Calculated change in volume per atom, maximum atomic spin moment and maximum gap near the Fermi level of point defects in crystals that contain oxygen

Listed below are 12 point defects in crystals that contain oxygen. For each, the change in volume per atom, maximum atomic spin moment and maximum gap near the Fermi level were calculated with PBEsol, using the unnamed code.

```
crystal    crystal structure                      defect  change in volume (%)  max. spin moment of an atom (μB)  max. gap near the Fermi level (eV)
HfTiPb2O6               Pmm2  Fe-doped, cell of 40 atoms                 −0.56                             2.689                                0.95
YGaO3                   Pnma  Cd-doped, cell of 40 atoms                  2.59                             0.174                                3.38
Y2O3                   P-3m1  Ba-doped, cell of 45 atoms                  2.58                             0.083                                4.14
SiO2                    C2/c                    8.33% Br                 14.73                             0.140                                2.62
Na2SO4                  Fddd   F-doped, cell of 28 atoms                  2.95                             0.156                                2.93
Si2CO6                    C2                    12.5% Sb                  5.30                             0.167                                3.71
YAlO3                    R32  Ge-doped, cell of 40 atoms                  1.57                             0.185                                1.99
Sc2O3                   C2/m   N-doped, cell of 30 atoms                  0.59                             0.555                                2.63
SnO2                    Pbcn                    12.5% Mn                 −3.21                             2.515                                1.20
CaZnC2O6                 R-3  Ga-doped, cell of 40 atoms                  2.07                             0.129                                3.63
Sr2TaGaO6               I4/m   N-doped, cell of 30 atoms                  0.73                             0.507                                2.95
HfO2                P4_2/nmc  Bi-doped, cell of 48 atoms                  1.56                             0.144                                3.37
```

The largest maximum gap near the Fermi level in the table belongs to Ba-doped Y2O3, at 4.14 eV. The smallest belongs to Fe-doped HfTiPb2O6, at 0.95 eV. Crystals with a larger maximum gap near the Fermi level mostly have a smaller maximum atomic spin moment. This is a tendency, and exceptions occur. Cd-doped YGaO3 and SiO2 with 8.33% Br form an exception. The maximum gap near the Fermi level of Cd-doped YGaO3 is 3.38 eV, against 2.62 eV for SiO2 with 8.33% Br. The maximum atomic spin moment of Cd-doped YGaO3 is 0.174 μB, which is larger than the 0.140 μB of SiO2 with 8.33% Br.